Data set of crystals of space group P2_1/m that contain germanium: bulk modulus and minimum optical phonon frequency

Each row of the table is one of 10 crystals of space group P2_1/m that contain germanium, and the columns give its bulk modulus and minimum optical phonon frequency. The numbers were calculated in UPET 0.3.1 with PET-OMat-S.

```
crystal   bulk modulus (GPa)  min. optical phonon at Γ (cm⁻¹)
Ge3P2N2                75.83                              −86
PtIrSiGe              176.89                               66
NiMoSiGe              155.26                               87
NiIrSiGe              165.68                               90
SiGeSnN4              164.69                               91
NiRuGe2               148.09                               95
VMoGe4                139.04                               96
NiRuSiGe              163.28                              103
HfNbSiGe              148.16                              105
Ni2SiGe               145.80                              120
```

Ni2SiGe has the highest minimum optical phonon frequency in the table, at 120 cm⁻¹. The lowest minimum optical phonon frequency belongs to Ge3P2N2, at −86 cm⁻¹. We see no clear connection between the minimum optical phonon frequency and the bulk modulus of these crystals. The 7 crystals that contain silicon have a mean minimum optical phonon frequency of 95 cm⁻¹. The others have a mean of 35 cm⁻¹. When a frequency in the phonon table is negative, read it as imaginary. This indicates that the crystal is not stable in the structure we computed.